Calculated Debye temperature and longitudinal speed of sound of crystals of three elements

For each of 18 crystals of three elements, Debye temperature and longitudinal speed of sound are given. These were obtained with PBEsol, run in VASP.

| crystal | elastic Debye temperature (K) | longitudinal speed of sound (km/s) |
|---|---|---|
| CsGeCl3 (cubic perovskite) | 232.71 | 3.83 |
| Pb3SeS2 (P-3m1) | 222.64 | 3.56 |
| RuWO4 (P-42_1m) | 526.08 | 6.96 |
| Ta2Al3Pt (R-3m) | 433.22 | 5.55 |
| ZnCd3Se4 (Pm) | 196.36 | 3.72 |
| CdCuO2 (P4/mmm) | 341.36 | 5.31 |
| Ba2SeS3 (P1) | 191.76 | 3.65 |
| Mn4Se3S (P-43m) | 204.95 | 3.55 |
| SiPbC2 (P3m1) | 476.91 | 5.91 |
| Al3GaIr4 (Im-3m) | 370.69 | 5.19 |
| Ca2PdO3 (Immm) | 510.04 | 6.49 |
| Ti3NbC4 (Pm-3m) | 897.55 | 9.77 |
| Al4As3P (Pm) | 401.97 | 6.15 |
| MgAgF3 (cubic perovskite) | 401.86 | 5.23 |
| TaVC2 (P4/mmm) | 706.32 | 7.71 |
| NaLi5S3 (Imm2) | 483.96 | 6.39 |
| LiLaSi (P6_3/mmc) | 368.55 | 5.19 |
| MgTiO3 (cubic perovskite) | 750.70 | 9.32 |

At 9.77 km/s, the longitudinal speed of sound of Ti3NbC4 is the highest in the table. The lowest is that of Mn4Se3S, at 3.55 km/s. A tendency is seen: as the longitudinal speed of sound rises, the Debye temperature mostly rises with it. The trend is not followed by ZnCd3Se4 and Pb3SeS2. The longitudinal speed of sound of ZnCd3Se4 is higher (3.72 km/s, against 3.56 km/s for Pb3SeS2), while the Debye temperature of ZnCd3Se4, at 196.36 K, is lower than the 222.64 K of Pb3SeS2. The mean longitudinal speed of sound is 3.62 km/s for the 4 crystals that contain selenium and 6.36 km/s for all others.